# The lattice parameter b, lattice parameter c and volume per atom of crystals of space group Pnma that contain germanium from calculation

I ran rev-vdW-DF2 calculations in CP2K 2026.2 for 6 crystals of space group Pnma that contain germanium, and the table gives their lattice parameter b, lattice parameter c and volume per atom.

```
crystal	b (Å)	c (Å)	volume per atom (Å³)
NiGe	3.507	5.8566	13.909
RuGe	3.098	6.5067	15.163
IrGe	3.661	6.3167	16.138
GeS	3.727	4.2914	21.318
GeSe	3.942	4.3732	24.134
GeTe	4.273	4.3712	28.594
```

Where the lattice parameter b is larger, the volume per atom is mostly larger too. Against this trend, NiGe has a volume per atom of 13.909 Å³, which is smaller than the 15.163 Å³ of RuGe, although its lattice parameter b of 3.507 Å is larger than the 3.098 Å of RuGe. Of the crystals in the table, GeTe has the largest volume per atom, at 28.594 Å³, and NiGe has the smallest volume per atom, at 13.909 Å³. Along GeS 21.318 Å³, GeSe 24.134 Å³, GeTe 28.594 Å³, where one element moves down its group, the volume per atom rises step by step.